Mean nearest-neighbour distance, density of states near the Fermi level and Fermi velocity for a set of crystals of three elements

For 18 crystals of three elements, the table gives the mean nearest-neighbour distance, density of states near the Fermi level and Fermi velocity as calculated with r2SCAN in the unnamed plane-wave code. The mean atomic mass is not a calculated result. It follows from the formula.

| crystal | mean nearest-neighbour distance (Å) | DOS within 0.2 eV of the Fermi level (states/eV per atom) | mean atomic mass (u) | mean Fermi velocity (×10⁵ m/s) |
|---|---|---|---|---|
| BSbP2 (P3m1) | 2.166 | 0.2 | 49 | 3.71 |
| Zn2AgAu (Heusler) | 2.720 | 0.2 | 109 | 14.89 |
| Au2BiCl (R3m) | 2.515 | 0.3 | 160 | 6.43 |
| TaNbC2 (R-3m) | 2.229 | 0.3 | 74 | 7.68 |
| MgScZn2 (Heusler) | 2.831 | 0.3 | 50 | 7.67 |
| LiPd2Si (Heusler) | 2.557 | 0.4 | 62 | 8.21 |
| LiPd2Pb (Heusler) | 2.786 | 0.4 | 107 | 8.43 |
| LiCo2Ge (Heusler) | 2.399 | 0.4 | 49 | 5.18 |
| InAgSn (R3m) | 2.952 | 0.4 | 114 | 10.62 |
| AgPtMo2 (Pmm2) | 2.722 | 0.5 | 124 | 4.25 |
| ZrHfC (R3m) | 2.275 | 0.5 | 94 | 3.85 |
| TaMoN (P3m1) | 2.140 | 0.6 | 97 | 5.80 |
| TaAl2Ni (I4/mmm) | 2.665 | 0.6 | 73 | 3.66 |
| TiZnPt2 (Heusler) | 2.688 | 0.6 | 126 | 5.02 |
| CoMoSi2 (P4/mmm) | 2.515 | 0.6 | 53 | 4.09 |
| TiAgS2 (P-3m1) | 2.545 | 0.6 | 55 | 3.20 |
| TiMoC (R3m) | 2.103 | 0.7 | 52 | 2.64 |
| Ti2ZnPd (P4/mmm) | 2.714 | 1.0 | 67 | 2.87 |

In most cases, a crystal whose density of states near the Fermi level is higher has a lower Fermi velocity. Compare LiPd2Si with BSbP2: the density of states near the Fermi level is 0.4 states/eV per atom and 0.2 states/eV per atom, so LiPd2Si has the higher density of states near the Fermi level. The Fermi velocity of LiPd2Si (8.21 ×10⁵ m/s) is nevertheless higher than that of BSbP2 (3.71 ×10⁵ m/s). The highest Fermi velocity belongs to Zn2AgAu (14.89 ×10⁵ m/s), the lowest Fermi velocity to TiMoC (2.64 ×10⁵ m/s).